## Crystals of space group P3_221, calculated lattice parameter a and minimum optical phonon frequency

Below are the lattice parameter a and minimum optical phonon frequency of 8 crystals of space group P3_221. The values come from PBEsol calculations done in Quantum ESPRESSO, not from measurement.

| crystal | a (Å) | min. optical phonon at Γ (cm⁻¹) |
|---|---|---|
| CO2 | 4.03 | 199 |
| Se | 4.03 | 127 |
| Te | 4.30 | 80 |
| S | 4.42 | 112 |
| SnO2 | 5.22 | 96 |
| SiS2 | 5.68 | 58 |
| TiO2 | 5.71 | 23 |
| SiSe2 | 5.97 | 33 |

As a rule, the lattice parameter a tends to be smaller where the minimum optical phonon frequency is higher. Against the tendency, the lattice parameter a of S is larger than that of Te (4.42 Å against 4.30 Å), even though S has the higher minimum optical phonon frequency (112 cm⁻¹ against 80 cm⁻¹).